Each row gives the band gap, density and effective hole mass of one of 10 crystals that contain nitrogen, as calculated with r2SCAN+D3(BJ)-ATM in the unnamed code.

```
crystal                band gap (eV)  density (g/cm³)  hole mass (mₑ)
Sc4InN5 (I4/mmm)                0.60            5.238             0.4
Sc3Al3Ga2In3BN12 (P3)           1.65            4.989             0.8
GaN (wurtzite)                  2.39            6.152             0.4
YSc2In2N5 (R3m)                 1.59            6.398             0.4
Zr2TiZn3N6 (P31m)               2.05            6.050             0.5
Sc2AlIn2N5 (R3m)                2.19            6.185             0.6
CuH12C4Br2N20 (P4nc)            1.25            2.240             1.2
Sc3Al3Ga3In2BN12 (P3)           2.12            4.878             0.8
Sc3Al3GaIn4BN12 (P3)            1.70            5.112             0.8
HfAlCN (P3m1)                   0.36            8.669             0.3
```

Crystals with a larger effective hole mass mostly have a lower density. An exception: Sc2AlIn2N5, with effective hole mass 0.6 mₑ, has a density of 6.185 g/cm³, while Sc4InN5, with effective hole mass 0.4 mₑ, has 5.238 g/cm³. So Sc2AlIn2N5 has the larger effective hole mass, but its density is higher. Of all entries, HfAlCN has the highest density, at 8.669 g/cm³, and CuH12C4Br2N20 the lowest, at 2.240 g/cm³. Whether each of these crystals can be made is not shown by such calculations. Some of them exist only on paper.